Here are 10 crystals that contain gold. For each I give the density, density of states near the Fermi level, volume per atom and formation energy as I calculated them at the LDA level with SIESTA 5.4.2.

| crystal | density (g/cm³) | DOS within 0.2 eV of the Fermi level (states/eV per atom) | volume per atom (Å³) | formation energy (eV/atom) |
|---|---|---|---|---|
| Al2Au2C3 (R3m) | 8.9 | 0.411 | 12.88 | 0.8925 |
| Au5Sn (R32) | 17.3 | 0.263 | 17.63 | −0.0644 |
| Li2AuAsTe4 (P-42m) | 5.7 | 0.436 | 28.91 | −0.1537 |
| AlAuI4 (R-3m) | 6.7 | 0.823 | 30.10 | −0.6129 |
| AuSn2SbTe5 (P3m1) | 7.7 | 0.530 | 28.75 | −0.1216 |
| LiAu8 (I4/mmm) | 17.9 | 0.260 | 16.27 | −0.1598 |
| AlAu (CsCl type) | 11.9 | 0.336 | 15.68 | −0.3316 |
| CuAgAuSn (F-43m) | 12.3 | 0.216 | 16.49 | 0.0545 |
| AuSn (CsCl type) | 12.7 | 0.403 | 20.61 | −0.0359 |
| Y3Au2 (P4/mbm) | 9.4 | 1.097 | 23.46 | −0.7509 |

Y3Au2 comes out on top in density of states near the Fermi level at 1.097 states/eV per atom, while CuAgAuSn sits at the bottom with 0.216 states/eV per atom. I see a general trend: a higher density usually comes with a lower density of states near the Fermi level. Compare Y3Au2 with Li2AuAsTe4. The density of Y3Au2 is 9.4 g/cm³, that of Li2AuAsTe4 5.7 g/cm³, but the density of states near the Fermi level of Y3Au2, 1.097 states/eV per atom, is higher than that of Li2AuAsTe4, 0.436 states/eV per atom. Au5Sn is another exception: its density is higher than that of CuAgAuSn (17.3 g/cm³ against 12.3 g/cm³), yet its density of states near the Fermi level is higher (0.263 states/eV per atom against 0.216 states/eV per atom).